The formation energy and lattice parameter a of 8 crystals of space group P4/nmm that contain arsenic were obtained from PET-OMat-S calculations performed with UPET and are collected in the table.

| crystal | formation energy (eV/atom) | a (Å) |
|---|---|---|
| SrNi2As2 | −0.65 | 4.24 |
| LaRh2As2 | −0.97 | 4.32 |
| ZrCuSiAs | −0.61 | 3.67 |
| Mn2As | −0.19 | 3.64 |
| SrPt2As2 | −0.76 | 4.55 |
| LiCoAs | −0.51 | 3.75 |
| Cr2As | −0.03 | 3.56 |
| SrPd2As2 | −0.77 | 4.50 |

The largest lattice parameter a in the table is found for SrPt2As2 (4.55 Å), and the smallest for Cr2As (3.56 Å). The lattice parameter a and the formation energy are found to change in opposite directions in most cases.

A departure from this tendency is seen for SrPt2As2 and LaRh2As2. Although the lattice parameter a of SrPt2As2 (4.55 Å) is larger than that of LaRh2As2 (4.32 Å), its formation energy is higher, at −0.76 eV/atom against −0.97 eV/atom. Descending one group in the series SrNi2As2 4.24 Å, SrPd2As2 4.50 Å, SrPt2As2 4.55 Å, with all other elements unchanged, leads to a higher lattice parameter a at each step. A pair with closely matching lattice parameters a is formed by ZrCuSiAs (3.67 Å) and Mn2As (3.64 Å). Their formation energies are nevertheless clearly apart, at −0.61 eV/atom and −0.19 eV/atom. A mean lattice parameter a of 4.43 Å is obtained for the 3 crystals that contain strontium, compared with 3.79 Å for the rest.